The table lists outward shift of the neighbours, maximum shift of a host atom and maximum gap near the Fermi level for 9 point defects in crystals that contain selenium, calculated with rev-vdW-DF2 in VASP 6.6.1.

| crystal | crystal structure | defect | mean outward shift of neighbours (Å) | max. shift of a host atom (Å) | max. gap near the Fermi level (eV) |
|---|---|---|---|---|---|
| Hf2Se3S | P3m1 | Hf vacancy (next to 3 S and 3 Se), cell of 23 atoms | 0.2 | 1.103 | 0.42 |
| Sn4SeS7 | P3m1 | S vacancy (site 3 of 7), cell of 35 atoms | 0.1 | 0.651 | 0.52 |
| GaIn3Se2S2 | R3m | S-on-Ga antisite, +2.4% biaxial strain in the (0001) plane, cell of 32 atoms | 0.2 | 0.526 | 0.27 |
| WMoSe2S2 | P-6m2 | Se-on-W antisite, cell of 24 atoms | 0.1 | 0.133 | 0.38 |
| Ga2SeS | P-6m2 | S vacancy, cell of 31 atoms | −0.1 | 0.130 | 0.34 |
| WMoSe4 | P-6m2 | W-on-Se antisite (next to 3 Mo), cell of 24 atoms | −0.1 | 0.119 | 0.65 |
| WMoTe2Se2 | P3m1 | Mo-on-Se antisite (next to 3 Mo), cell of 24 atoms | −0.1 | 0.117 | 0.31 |
| W2TeSeS2 | P3m1 | Se-on-Te antisite, cell of 24 atoms | 0.0 | 0.028 | 0.57 |
| ZrHf2Se4S2 | P3m1 | Zr-on-Hf antisite (next to 3 S and 3 Se), cell of 36 atoms | 0.0 | 0.026 | 0.22 |

Of the crystals listed, the W-on-Se antisite in WMoSe4 has the largest maximum gap near the Fermi level (0.65 eV) and the Zr-on-Hf antisite in ZrHf2Se4S2 the smallest maximum gap near the Fermi level (0.22 eV). There is no evident relation between the maximum shift of a host atom and the maximum gap near the Fermi level among the crystals listed.

The mean maximum gap near the Fermi level is 0.48 eV for the 4 crystals that contain tungsten and 0.35 eV for the remainder. The W-on-Se antisite in WMoSe4 and the Mo-on-Se antisite in WMoTe2Se2 have nearly the same maximum shift of a host atom (0.119 Å and 0.117 Å) but clearly different maximum gap near the Fermi level (0.65 eV and 0.31 eV).